This table collects calculated substitution energy and distance to the site's neighbours for 8 point defects in crystals that contain lanthanum, obtained with PET-OMat-S in UPET.

| crystal | crystal structure | defect | substitution energy (eV) | mean distance to neighbours (Å) |
|---|---|---|---|---|
| LaMg3 | Fm-3m | Nd-doped, cell of 32 atoms | 0.049 | 3.205 |
| LaMn2Si2 | I4/mmm | Ga-doped, cell of 25 atoms | 0.883 | 2.478 |
| La3SnO3 | C2/m | Bi-doped, cell of 28 atoms | -0.542 | 3.871 |
| LaAu | Cmcm | K-doped, cell of 24 atoms | 1.451 | 3.359 |
| La3ScGe3 | P-6m2 | Mg-doped, cell of 28 atoms | -0.107 | 2.681 |
| LaYAl2O6 | R32 | Ge-doped, cell of 40 atoms | 4.874 | 1.927 |
| La3CuGeSe7 | P6_3 | Sb-doped, cell of 24 atoms | 2.358 | 2.541 |
| LaNbO4 | I4_1/a | Re-doped, cell of 48 atoms | 4.724 | 1.829 |

The values of distance to the site's neighbours span from 3.871 Å for Bi-doped La3SnO3 down to 1.829 Å for Re-doped LaNbO4. The substitution energy tends to fall as the distance to the site's neighbours rises across the table. K-doped LaAu has a larger distance to the site's neighbours than Mg-doped La3ScGe3, 3.359 Å against 2.681 Å. Its substitution energy is nevertheless higher, 1.451 eV against -0.107 eV.